We calculated the c-axis lattice thermal conductivity at 300 K and effective electron mass of 9 crystals of space group P3m1 with PBEsol, using VASP 6.6.1. The results are summarized in the table.

```
crystal,c-axis lattice thermal conductivity at 300 K (W/(m K)),electron mass (mₑ)
Al2GaN3,78,0.280
ZnCdSeS,10,0.096
Cd3HgS4,2,0.071
MgCdHgTe3,1,0.035
AlGa2P3,40,0.359
Al2InSb3,9,0.050
GaIn2P3,31,0.067
MgCdSeS,9,0.159
MgCd2Se3,4,0.095
```

Among these crystals, AlGa2P3 has the largest effective electron mass (0.359 mₑ) and MgCdHgTe3 the smallest (0.035 mₑ). As a rule, the effective electron mass is larger where the c-axis lattice thermal conductivity at 300 K is higher, though the trend is not strict.

For GaIn2P3 and MgCdSeS, the relation is reversed. The c-axis lattice thermal conductivity at 300 K of GaIn2P3 is higher (31 W/(m K) against 9 W/(m K)), but its effective electron mass is smaller (0.067 mₑ against 0.159 mₑ). The mean effective electron mass is 0.235 mₑ among the 3 crystals that contain gallium and 0.084 mₑ among those that do not.

These results say nothing about whether each crystal can actually be made. Some are known only from calculations.